The table lists the minimum optical phonon frequency, density and formation energy of 20 crystals of space group I-42m that contain oxygen, calculated with MACE-MPA-0 in MACE 0.3.16.

| crystal | min. optical phonon at Γ (cm⁻¹) | density (g/cm³) | formation energy (eV/atom) |
|---|---|---|---|
| KHf2BiO6 | -123.33 | 8.4 | -2.81 |
| RbScTa2O6 | -193.25 | 7.7 | -2.67 |
| KLaHf2O6 | -97.41 | 7.6 | -3.44 |
| BaCaHf2O6 | -103.36 | 7.5 | -3.50 |
| KHf2SbO6 | -145.64 | 7.5 | -2.73 |
| LaLuAl2O6 | -155.42 | 7.3 | -3.43 |
| HfTiSn2O8 | -105.12 | 7.2 | -2.53 |
| ZrTi2PbO6 | -193.83 | 6.8 | -2.66 |
| HfTiNb2O8 | 43.84 | 6.8 | -2.95 |
| LaSc2BiO6 | -184.78 | 6.6 | -3.01 |
| TiAl2PbO6 | -308.87 | 6.4 | -2.50 |
| KLaRu2O6 | -75.79 | 6.3 | -1.82 |
| MgHfAl2O6 | -298.62 | 6.1 | -3.00 |
| LaYTi2O6 | -122.86 | 5.8 | -3.32 |
| KLaNb2O6 | -61.72 | 5.7 | -2.80 |
| LaYSc2O6 | -210.19 | 5.3 | -3.57 |
| BaCaZr2O6 | -110.62 | 5.2 | -3.35 |
| SrCaNb2O6 | -107.70 | 5.2 | -2.89 |
| BaCaTi2O6 | -147.90 | 4.9 | -3.22 |
| MgBe3O4 | 327.62 | 2.9 | -2.76 |

We find no clear link between the density and the minimum optical phonon frequency in this set.

Negative entries in the phonon table represent imaginary frequencies. Any such mode indicates that the structure, as given, is not stable.